Calculated density, volume per atom and formation energy of crystals that contain cadmium

VASP 6.6.1 calculations with PBEsol supplied the density, volume per atom and formation energy of the 9 crystals that contain cadmium tabulated below.

```
crystal     structure  density (g/cm³)  volume per atom (Å³)  formation energy (eV/atom)
Sc3AlCd2O8       R-3m            4.965                  12.3                     −2.8047
VCd2BO6            R3            5.672                  11.2                     −1.8303
MgCdGe2O6      Pmn2_1            6.362                   9.9                     −1.8125
LiMg2Cd3O8        R3m            4.994                  12.4                     −1.1303
Cd3Se2S            R3            5.394                  27.1                     −0.5748
Cd6Te2Se3S       P3m1            5.612                  29.6                     −0.4830
Cd4Hg2SeS5       P3m1            5.895                  25.6                     −0.4560
Zn4CdTe5          R3m            5.767                  29.1                     −0.3838
Zn2CdTeSe2       Imm2            6.906                  21.2                     −0.3204
```

Crystals with a larger volume per atom tend to have a higher formation energy as well. Cd6Te2Se3S runs against this tendency: its volume per atom of 29.6 Å³ is larger than that of Zn2CdTeSe2 (21.2 Å³), yet its formation energy, −0.4830 eV/atom, is lower than the −0.3204 eV/atom of Zn2CdTeSe2.